Crystals of three elements: elastic constant C33 and elastic constant C13

This exercise uses 12 crystals of three elements. Their elastic constant C33 and elastic constant C13 come from calculations with PBE in VASP. The mean atomic mass does not come from the calculations. It is found from the formula alone.

```
crystal,structure,C33 (GPa),mean atomic mass (u),C13 (GPa)
Cd2TeSe,P3m1,66.62,108,26.5
InBN2,P-4m2,403.63,38,140.3
Cr2CN,P4/mmm,402.66,33,126.2
In5AsP4,R3m,110.11,77,30.1
B2PN,P3m1,643.89,17,55.4
Y2ZnRh,P4/mmm,106.13,87,58.4
BeHgS2,R3m,158.34,68,45.4
MgZn4S5,R3m,125.72,45,38.2
BaNa2S2,P-3m1,55.15,49,22.6
Ba2SnO4,I4/mmm,177.93,65,62.7
ZnPbS2,R-3m,112.64,84,48.8
Pb3SeS2,I4/mmm,120.61,127,15.1
```

B2PN has the highest elastic constant C33 in the table, 643.89 GPa. The lowest elastic constant C33 belongs to BaNa2S2, with 55.15 GPa. Crystals with a higher mean atomic mass mostly have a lower elastic constant C33.

The trend fails for Pb3SeS2 and BaNa2S2. Their mean atomic mass values are 127 u and 49 u. Their elastic constant C33 values are 120.61 GPa and 55.15 GPa. The elastic constant C33 of Pb3SeS2 is higher, although its mean atomic mass is higher. Now group the crystals. Those that contain nitrogen number 3. Their elastic constant C33 averages 483.39 GPa, against 114.81 GPa for the others.